Computed Debye temperature and elastic constant C44 for crystals of two elements

The following table summarizes the Debye temperature and elastic constant C44 of 10 crystals of two elements, as calculated with VASP at the r2SCAN+D3(BJ) level.

<table>
<tr><th>crystal</th><th>structure</th><th>elastic Debye temperature (K)</th><th>C44 (GPa)</th></tr>
<tr><td>AlP</td><td>zinc blende</td><td>569</td><td>68.2</td></tr>
<tr><td>Mg2Si</td><td>antifluorite</td><td>610</td><td>53.4</td></tr>
<tr><td>AlAs</td><td>Pa-3</td><td>425</td><td>52.8</td></tr>
<tr><td>As3P</td><td>R-3m</td><td>295</td><td>46.3</td></tr>
<tr><td>AlSb</td><td>Pa-3</td><td>314</td><td>38.8</td></tr>
<tr><td>LaIn3</td><td>Cu3Au type</td><td>231</td><td>34.7</td></tr>
<tr><td>CaH2</td><td>fluorite</td><td>608</td><td>31.1</td></tr>
<tr><td>In2Au</td><td>antifluorite</td><td>178</td><td>27.0</td></tr>
<tr><td>PdTe2</td><td>CdI2 type</td><td>215</td><td>25.3</td></tr>
<tr><td>Mg3Sb2</td><td>P-3m1</td><td>258</td><td>18.1</td></tr>
</table>

The highest elastic constant C44 in the table is found for AlP (68.2 GPa), and the lowest for Mg3Sb2 (18.1 GPa). Crystals with a higher elastic constant C44 tend to have a higher Debye temperature as well.

This tendency does not hold for As3P and CaH2. Although As3P has the higher elastic constant C44 of the two (46.3 GPa against 31.1 GPa), its Debye temperature, 295 K, is lower than that of CaH2, 608 K. When the crystals are grouped, the 3 that contain aluminium show a mean elastic constant C44 of 53.3 GPa, while the remainder show 33.7 GPa.